Strontium vacancies: outward shift of the neighbours, defect formation energy and maximum shift of a host atom

The table below lists outward shift of the neighbours, defect formation energy and maximum shift of a host atom for 8 strontium vacancies, all calculated with PET-OMat-S in UPET.

| crystal | crystal structure | defect | mean outward shift of neighbours (Å) | defect formation energy (eV) | max. shift of a host atom (Å) |
|---|---|---|---|---|---|
| Sr3Zn4Sb4 | Immm | Sr vacancy (17-fold site), cell of 32 atoms | -0.05 | 1.7 | 0.15 |
| SrSi2 | Pnma | Sr vacancy (9-fold site), cell of 23 atoms | 0.00 | 2.3 | 0.17 |
| SrFe2As2 | I4/mmm | Sr vacancy, cell of 24 atoms | -0.01 | 2.5 | 0.08 |
| BaSr2P2O8 | R-3m | Sr vacancy, cell of 25 atoms | 0.05 | 9.0 | 0.38 |
| SrTiO3 | cubic perovskite | Sr vacancy, cell of 34 atoms | 0.07 | 8.1 | 0.08 |
| BaSrZrHfO6 | P4/mmm | Sr vacancy (site 1 of 2), cell of 39 atoms | 0.09 | 7.8 | 0.13 |
| Sr2SnS4 | Ama2 | Sr vacancy (8-fold site), cell of 27 atoms | 0.09 | 6.9 | 0.45 |
| SrAlSi | P-6m2 | Sr vacancy, cell of 23 atoms | -0.03 | 2.4 | 0.17 |

Crystals with a larger outward shift of the neighbours tend to have a higher defect formation energy as well. Against the trend, the Sr vacancy in Sr2SnS4 combines a larger outward shift of the neighbours than the Sr vacancy in BaSr2P2O8 (0.09 Å versus 0.05 Å) with a lower defect formation energy (6.9 eV versus 9.0 eV). Split by whether they contain oxygen, the crystals give mean outward shifts of the neighbours of 0.07 Å for the 3 that do and 0.00 Å for the others.

For these energies, the defects are taken as neutral and atoms are exchanged with the pure elements.